### The band gap and effective electron mass of crystals of two elements

This table gives the band gap and effective electron mass of 12 crystals of two elements. The figures were calculated, using PBEsol+SOC within GPAW 26.7.0. The geometries used here come from an earlier relaxation with PBEsol.

| crystal | structure | band gap (eV) | electron mass (mₑ) |
|---|---|---|---|
| BaSe | rock salt | 1.638 | 0.378 |
| Na2Se | antifluorite | 1.904 | 0.226 |
| CdF2 | fluorite | 2.881 | 0.361 |
| MgSe | rock salt | 1.632 | 0.284 |
| K2Se | antifluorite | 2.014 | 0.316 |
| MgSe2 | Pa-3 | 1.586 | 0.619 |
| GeS2 | I-42d | 2.378 | 0.774 |
| MgS | rock salt | 2.707 | 0.342 |
| MgTe2 | Pa-3 | 0.909 | 0.396 |
| GeSe2 | I-42d | 1.286 | 0.551 |
| MgS2 | Pa-3 | 2.304 | 0.702 |
| MgO | rock salt | 4.664 | 0.344 |

For the band gap, the extremes are MgO (4.664 eV) and MgTe2 (0.909 eV), the former being the largest and the latter the smallest. The band gap and the effective electron mass show no obvious connection across these crystals. The 6 crystals that contain selenium have a mean band gap of 1.677 eV, the others a mean of 2.640 eV.